The table below lists the maximum atomic spin moment and distance to the site's neighbours of 6 point defects in crystals that contain thallium, all calculated with r2SCAN in the unnamed code.

```
crystal	crystal structure	defect	max. spin moment of an atom (μB)	mean distance to neighbours (Å)
Cs2Tl2Cl3F3	R3m	Si-doped, cell of 30 atoms	0.25	2.112
LiInTl2F6	Fm-3m	Sn-doped, cell of 40 atoms	0.18	2.145
Tl3SbS3	R3m	P-doped, cell of 28 atoms	0.33	2.501
Tl3AsSe3	R3m	Ti-doped, cell of 28 atoms	0.63	2.502
Tl2O	–	11.1% N, sheet	0.64	2.544
NbTl3S4	I-43m	8.33% Hg	0.33	2.973
```

As a rule, though not without exceptions, the maximum atomic spin moment is larger where the distance to the site's neighbours is larger. NbTl3S4 with 8.33% Hg and Ti-doped Tl3AsSe3 do not fit the pattern. The distance to the site's neighbours of NbTl3S4 with 8.33% Hg, 2.973 Å, is larger than that of Ti-doped Tl3AsSe3, 2.502 Å, but its maximum atomic spin moment is smaller: 0.33 μB versus 0.63 μB. Similar distances to the site's neighbours, 2.501 Å for P-doped Tl3SbS3 and 2.502 Å for Ti-doped Tl3AsSe3, go here with clearly different maximum atomic spin moments, 0.33 μB and 0.63 μB. Of all the crystals listed, Tl2O with 11.1% N has the largest maximum atomic spin moment (0.64 μB) and Sn-doped LiInTl2F6 the smallest maximum atomic spin moment (0.18 μB).